The calculations used PBE as implemented in VASP. They were carried out for 10 crystals that contain boron. The table gives the resulting formation energy, mean nearest-neighbour distance and effective electron mass.

| crystal | structure | formation energy (eV/atom) | mean nearest-neighbour distance (Å) | electron mass (mₑ) |
|---|---|---|---|---|
| AlIn3BP5 | Cm | -0.18 | 2.29 | 0.322 |
| Ga3BP4 | P-43m | -0.28 | 2.17 | 0.282 |
| Y4Sc2InBN8 | Pm | -1.29 | 2.06 | 0.405 |
| Al6GaBN8 | P-42m | -1.15 | 1.82 | 0.435 |
| ZrAlAg2BO6 | R3m | -1.95 | 1.80 | 0.358 |
| Al2GaBN4 | Pm | -0.91 | 1.75 | 0.326 |
| Al3GaB2N6 | Cm | -0.84 | 1.70 | 0.404 |
| GaInB2N4 | Pm | -0.20 | 1.68 | 0.354 |
| NaLiB2O4 | C2 | -2.25 | 1.66 | 0.638 |
| PbBPF10 | P-62m | -2.65 | 1.62 | 1.253 |

Sorted by formation energy, the table starts with PbBPF10 at -2.65 eV/atom. It ends with AlIn3BP5 at -0.18 eV/atom. Where the effective electron mass is larger, the formation energy is mostly lower. Al6GaBN8 and ZrAlAg2BO6 go against this tendency. Al6GaBN8 has the larger effective electron mass, 0.435 mₑ against 0.358 mₑ. Yet its formation energy is higher, -1.15 eV/atom against -1.95 eV/atom.